Crystals that contain oxygen compared by minimum direct gap and volume per atom

vdW-DF-C09 calculations in SIESTA gave the minimum direct gap and volume per atom listed here for 11 crystals that contain oxygen.

| crystal | structure | minimum direct gap (eV) | volume per atom (Å³) |
|---|---|---|---|
| Li2VSbO6 | R-3 | 2.0 | 9.9 |
| MgZn2O3 | Cm | 1.6 | 11.9 |
| TaVO5 | P-1 | 1.8 | 10.9 |
| ZnO | zinc blende | 0.8 | 11.8 |
| V2AgHO6 | R3 | 1.1 | 10.5 |
| Sc2Ge2O5 | P-3m1 | 1.0 | 12.8 |
| Ba2LaTaO6 | R-3 | 3.7 | 15.9 |
| PbTiO3 | P4mm | 1.8 | 12.3 |
| Li2TaSbO6 | R-3 | 2.9 | 10.7 |
| Li2NbSbO6 | R-3 | 2.8 | 10.7 |
| Ba2SO | P4/mmm | 1.6 | 27.2 |

Sorting by minimum direct gap gives no clear order in volume per atom. The minimum direct gap is largest for Ba2LaTaO6, at 3.7 eV, and smallest for ZnO, at 0.8 eV.